Computed values for point defects in crystals that contain selenium: maximum gap near the Fermi level and distance to the site's neighbours

The table lists the maximum gap near the Fermi level and distance to the site's neighbours of 8 point defects in crystals that contain selenium. The values were calculated with PBE+D3(BJ) in GPAW.

```
crystal     crystal structure                                                              defect  max. gap near the Fermi level (eV)  mean distance to neighbours (Å)
HfSnSe4                 P-3m1                                           I-doped, cell of 24 atoms                               0.365                             2.96
Ga4TeSe3                 P3m1                                          Br-doped, cell of 48 atoms                               0.293                             2.69
WMo3Se5S3                P3m1                                                              20% As                               0.432                             2.57
WSeS                    P-6m2                                          As-doped, cell of 36 atoms                               0.320                             2.54
WMoSe2S2                 P3m1                                          Ti-doped, cell of 24 atoms                               0.407                             2.46
GaIn3Se3S                P3m1                                          Si-doped, cell of 32 atoms                               0.402                             2.44
W3MoSe4S4               P-6m2                                           P-doped, cell of 36 atoms                               0.438                             2.41
Al2Se2BrCl               Pmm2  O-doped, −1.2% biaxial strain in the (001) plane, cell of 24 atoms                               1.125                             1.75
```

The distance to the site's neighbours ranges from 1.75 Å for O-doped Al2Se2BrCl to 2.96 Å for I-doped HfSnSe4. Most crystals with a larger maximum gap near the Fermi level show a smaller distance to the site's neighbours. The tendency does not hold for WMo3Se5S3 with 20% As and Si-doped GaIn3Se3S. The maximum gap near the Fermi level of WMo3Se5S3 with 20% As is larger: 0.432 eV against 0.402 eV. But its distance to the site's neighbours is larger: 2.57 Å against 2.44 Å.